### Density, band gap, formation energy and volume per atom for a set of crystals that contain gallium

For 9 crystals that contain gallium we calculated the density, band gap, formation energy and volume per atom with PBEsol, using ABINIT, and collected the results in the table below. Measured band gaps are usually larger than those calculated with PBEsol.

```
crystal            density (g/cm³)  band gap (eV)  formation energy (eV/atom)  volume per atom (Å³)
AlGa (Cmmm)                    4.7          0.000                      0.0516                  17.1
CaGaCuP2 (I-4m2)               4.4          0.000                     -0.5231                  17.6
Ga5Sb2P3 (R3m)                 4.9          0.000                     -0.2156                  23.4
AlGa3Se6 (R3)                  5.6          0.000                     -0.5175                  21.0
Ga2InBi3 (P3m1)                7.2          0.000                      0.0666                  33.9
Sc3Ga2InN6 (P2/m)              6.0          1.180                     -1.0244                  10.9
ScGaN2 (P2/m)                  5.7          1.219                     -1.1107                  10.3
ScAlGa2N4 (P2/m)               5.8          1.329                     -0.9163                   9.6
AlGaInN3 (C2/m)                6.9          1.398                     -0.3783                  10.1
```

As a rule, the volume per atom is smaller where the band gap is larger. This is a tendency, not a strict law. Compare AlGaInN3 with ScAlGa2N4. Although AlGaInN3 has the larger band gap (1.398 eV, against 1.329 eV), its volume per atom of 10.1 Å³ is larger than the 9.6 Å³ of ScAlGa2N4. Ga2InBi3 has the largest volume per atom in the table, at 33.9 Å³. The smallest volume per atom belongs to ScAlGa2N4, at 9.6 Å³.